**Table of work function and surface energy, films with (101) faces**

For 6 films with (101) faces, the work function and surface energy were calculated with PBE in Quantum ESPRESSO 7.5. The values are given below.

| crystal | crystal structure | film | work function (eV) | surface energy (J/m²) |
|---|---|---|---|---|
| Sn(101) | I4_1/amd | 5.7 Å | 3.9 | 0.3 |
| ZnIr2B2(101) | I4/mmm | 11.6 Å | 4.6 | 2.1 |
| MoN(101) | I4/mmm | 11.0 Å | 4.5 | 1.9 |
| FeNi(101) | P4/mmm | 8.2 Å | 4.9 | 2.2 |
| In2Ag(101) | I4/mcm | 6.7 Å | 4.0 | 0.5 |
| CaCo2Ge2(101) | I4/mmm | 7.4 Å | 4.3 | 1.4 |

Sorted by the surface energy, the crystals stand in exactly the same order as sorted by the work function. Work function: maximum for FeNi(101) (4.9 eV), minimum for Sn(101) (3.9 eV).